# Results for crystals that contain iodine: band gaps

Computed values of the band gaps are given for 6 crystals that contain iodine. We used r2SCAN+rVV10 within VASP 6.6.1. The geometries come from an earlier relaxation with PBE+D3(BJ). The calculations do not produce the mean atomic mass. We obtain it from the formula of each crystal.

```
crystal,mean atomic mass (u),band gap (eV)
Mg4I5Br3 (Cm),81.0,4.2
SbI3F8 (P-1),54.5,1.8
Sb2SeSI2 (Pmn2_1),101.4,1.7
AuTeI (P2_1/c),150.5,0.9
InAgI4 (P2/m),121.7,0.7
WPI (P-6m2),113.9,0.0
```

- The band gap spans from 0.0 eV for WPI to 4.2 eV for Mg4I5Br3.
- We observe an inverse trend between the band gap and the mean atomic mass. Exceptions may occur.
- AuTeI and WPI form an exception. AuTeI leads in band gap, with 0.9 eV against 0.0 eV. Its mean atomic mass is higher nonetheless, with 150.5 u against 113.9 u.